# Mean nearest-neighbour distance and density for a set of crystals that contain tellurium

Calculations with SCAN in VASP were carried out for 9 crystals that contain tellurium, and the resulting mean nearest-neighbour distance and density are collected in the table. The column with the mean atomic mass is derived from the formula, not from the calculated results.

| crystal | mean nearest-neighbour distance (Å) | density (g/cm³) | mean atomic mass (u) |
|---|---|---|---|
| LuTe (WC type) | 3.0263 | 9.298 | 151 |
| PdTe2 (CdI2 type) | 2.6996 | 8.368 | 121 |
| Hg2TeS (P3m1) | 2.6228 | 7.776 | 140 |
| InTe (rock salt) | 3.1083 | 6.702 | 121 |
| Ga2TeS (P4/mmm) | 2.7749 | 5.767 | 75 |
| Al2PbTe4 (I422) | 2.7532 | 5.639 | 110 |
| MgCu2SnTe4 (I-4) | 2.6176 | 5.489 | 98 |
| SiTeH2 (P4/mmm) | 1.9424 | 4.244 | 39 |
| MgTe (P4_2/mnm) | 2.7750 | 3.607 | 76 |

The highest density in the table is found for LuTe (9.298 g/cm³), and the lowest density for MgTe (3.607 g/cm³). On the whole, mean atomic mass increases along with density: where the density is higher, the mean atomic mass is usually higher too. A counterexample is given by Ga2TeS and MgCu2SnTe4. Although Ga2TeS has the higher density (5.767 g/cm³ against 5.489 g/cm³), a lower mean atomic mass is obtained for it (75 u against 98 u). MgCu2SnTe4 is the less dense of the two even though its atoms are heavier. This is explained by the room they take up: the volume per atom is 29.51 Å³ for MgCu2SnTe4 against 21.53 Å³ for Ga2TeS. Since density is mean atomic mass divided by volume per atom, the larger volume more than offsets the heavier atoms.